### Calculated mean nearest-neighbour distance and surface energy for films that contain carbon

The table below lists the mean nearest-neighbour distance and surface energy of 15 films that contain carbon, all calculated with PET-OMat-S in UPET.

```
crystal          crystal structure    film  mean nearest-neighbour distance (Å)  surface energy (J/m²)
In2CS(11-20)                   R3m   9.6 Å                                2.268                  0.703
Zr2TiC3(001)                  Immm  19.5 Å                                2.229                  2.829
Hf2TiC3(010)                  Cmmm  20.3 Å                                2.229                  1.667
Nb5CN4(001)                   I4/m   6.6 Å                                2.152                  1.018
Ta2Nb4C3(100)                 C2/m   8.1 Å                                2.152                  3.115
ScTaC2(11-20)                 R-3m   9.6 Å                                2.137                  2.857
Hf2Mo2CN(100)                 Cmmm  10.4 Å                                2.129                  1.721
Si4GeC(11-20)                 P3m1   7.2 Å                                2.123                  0.764
Hf2TiMoC4(010)                C2/m   7.9 Å                                2.111                  2.947
HfNbW2C3(11-20)                R3m   6.3 Å                                2.084                  2.708
Ti2C(001)                    Fd-3m   6.4 Å                                2.082                  1.796
ScVC2(11-20)                  R-3m   7.7 Å                                2.055                  2.399
VSiC2(11-20)                  P3m1   7.8 Å                                1.863                  2.164
Si2PbC3(11-20)                P3m1   4.9 Å                                1.861                  1.405
Si3GeC4(010)                    Cm   5.7 Å                                1.715                  1.066
```

Ta2Nb4C3(100) has the highest surface energy in the table at 3.115 J/m², while In2CS(11-20) has the lowest at 0.703 J/m². Sorting by surface energy tells little about the mean nearest-neighbour distance here, as the two do not appear to be related. Taking only the 4 crystals that contain silicon, the average surface energy is 1.350 J/m², compared with 2.160 J/m² for those that do not.